The change in volume per atom and distance to the site's neighbours of 11 point defects in crystals that contain arsenic were calculated with PET-OMAD-S in UPET and are tabulated below.

\begin{tabular}{lrrrr}
\hline
crystal & crystal structure & defect & change in volume (\%) & mean distance to neighbours (Å) \\
\hline
NiAs & Cmc2\_1 & Si-doped, cell of 36 atoms & -0.6 & 2.3239 \\
LiAsSe2 & C2/m & P-doped, cell of 32 atoms & -0.6 & 2.3410 \\
Ta2Nb2AsP3 & Cm & 12.5\% Mo & -0.6 & 2.5294 \\
Ga2AsN & R3m & S-doped, cell of 28 atoms & -0.5 & 2.3495 \\
Al5GaAs6 & P3m1 & 5\% Si & -0.4 & 2.4082 \\
ZnSnAs2 & I-42d & 6.25\% S & -0.3 & 2.5351 \\
Al3Ga3SbAs5 & P3m1 & 16.7\% Si & -0.2 & 2.4138 \\
MgSnAs2 & R3m & Ge-doped, cell of 28 atoms & 0.4 & 2.5946 \\
AlAgAs2P2 & C2 & Se-doped, cell of 24 atoms & 0.5 & 2.6232 \\
AlGaAsP & Pmm2 & 12.5\% Se & 0.8 & 2.5454 \\
MoAs2 & C2/m & 25\% Ta & 1.9 & 2.8029 \\
\hline
\end{tabular}

The distance to the site's neighbours ranges from 2.3239 Å for Si-doped NiAs to 2.8029 Å for MoAs2 with 25% Ta. Change in volume per atom and distance to the site's neighbours tend to rise together, a larger change in volume per atom mostly going with a larger distance to the site's neighbours. Although the change in volume per atom of S-doped Ga2AsN is larger than that of Ta2Nb2AsP3 with 12.5% Mo (−0.5 % against −0.6 %), its distance to the site's neighbours is smaller (2.3495 Å against 2.5294 Å).